## Sheets that contain molybdenum: calculated energy above the bulk, ionisation energy and minimum direct gap

For 9 sheets that contain molybdenum, we calculated the energy above the bulk, ionisation energy and minimum direct gap with PBE+D3(BJ), using VASP 6.6.1, and the results are collected in the table below.

```
crystal            form  energy above the bulk (J/m²)  ionisation energy (eV)  minimum direct gap (eV)
WMoSe4         4 layers                          0.58                   4.882                      1.2
MoTe2      single layer                          0.58                   4.834                      1.2
TiWMoS6    single layer                          0.56                   6.070                      0.3
W4MoS10    single layer                          0.55                   5.702                      1.9
W3MoS8     single layer                          0.55                   5.714                      1.8
WMo2Se2S4  single layer                          0.54                   5.572                      1.7
WMoS4      single layer                          0.54                   5.776                      1.8
WMo3S8     single layer                          0.53                   5.837                      1.8
WMoO4          3 layers                          0.48                   6.280                      1.5
```

The energy above the bulk and the ionisation energy largely run against each other, so a higher energy above the bulk mostly comes with a lower ionisation energy. An exception is TiWMoS6: its energy above the bulk is higher than that of WMo2Se2S4 (0.56 J/m² against 0.54 J/m²), yet its ionisation energy is higher (6.070 eV against 5.572 eV).

Of the entries, 6 crystals contain sulfur, and their mean ionisation energy is 5.779 eV, whereas the remaining crystals average 5.332 eV. The highest ionisation energy in the table belongs to WMoO4 (6.280 eV), and the lowest belongs to MoTe2 (4.834 eV).